**Point defects in crystals that contain antimony: computed density of states near the Fermi level and defect formation energy**

For 6 point defects in crystals that contain antimony, the density of states near the Fermi level and defect formation energy were calculated with PBE using the unnamed code, and the results are collected in the following table.

<table>
<tr><th>crystal</th><th>crystal structure</th><th>defect</th><th>DOS within 0.4 eV of the Fermi level (states/eV per atom)</th><th>defect formation energy (eV)</th></tr>
<tr><td>Ga4B2SbP5</td><td>P3m1</td><td>P-on-B antisite (site 2 of 2), cell of 36 atoms</td><td>0.13</td><td>-0.11</td></tr>
<tr><td>PtSb2</td><td>Pa-3</td><td>Pt vacancy, cell of 23 atoms</td><td>0.39</td><td>1.70</td></tr>
<tr><td>GaIn6Sb</td><td>P-6m2</td><td>H interstitial, cell of 25 atoms</td><td>0.47</td><td>0.48</td></tr>
<tr><td>Ru2SbP</td><td>Pmn2_1</td><td>P vacancy, cell of 31 atoms</td><td>0.71</td><td>3.18</td></tr>
<tr><td>Hf6NiSb2</td><td>P-62m</td><td>Hf vacancy (14-fold site), cell of 26 atoms</td><td>0.74</td><td>2.78</td></tr>
<tr><td>La5Sb3</td><td>P6_3/mcm</td><td>La interstitial, cell of 33 atoms</td><td>1.06</td><td>2.95</td></tr>
</table>

In most cases, a crystal with a higher defect formation energy also has a higher density of states near the Fermi level. Against this trend, the Pt vacancy in PtSb2 has a higher defect formation energy than the H interstitial in GaIn6Sb (1.70 eV and 0.48 eV), but a density of states near the Fermi level that is lower, 0.39 states/eV per atom as opposed to 0.47 states/eV per atom. The defect formation energy spans from -0.11 eV for the P-on-B antisite in Ga4B2SbP5 up to 3.18 eV for the P vacancy in Ru2SbP.

All defects considered here are neutral. Their energies refer to atoms exchanged with the pure elements.